Below are 12 crystals that contain sulfur with their volume per atom and Debye temperature, calculated with AM05 using SIESTA 5.4.2. The mean atomic mass comes straight from the formula, not from the calculations.

```
crystal	structure	volume per atom (Å³)	elastic Debye temperature (K)	mean atomic mass (u)
LiAl5S8	F-43m	18.012	490	28
TiSF2	P4/mmm	17.560	547	29
Mg2SeS	P-4m2	24.955	305	40
ZrSF2	P4/mmm	21.241	428	40
YS	rock salt	20.403	378	60
Mg3HgSe2S2	Cmm2	25.358	217	62
HfSF2	P4/mmm	20.484	380	62
GeSn2S3	P-3m1	22.603	321	68
MgHgS2	R3m	24.521	213	72
ReTeS	F-43m	21.258	268	115
Hg3PbS4	P-43m	27.464	139	117
Pb2SeS	P4/mmm	27.811	215	131
```

Where the Debye temperature is higher, the volume per atom is usually smaller. ZrSF2 and YS go against this. ZrSF2 has the higher Debye temperature (428 K against 378 K), yet its volume per atom is larger (21.241 Å³ against 20.403 Å³). Along TiSF2 547 K, ZrSF2 428 K, HfSF2 380 K, where only one element changes down its group, the Debye temperature drops step by step. The highest Debye temperature belongs to TiSF2 (547 K), the lowest Debye temperature to Hg3PbS4 (139 K).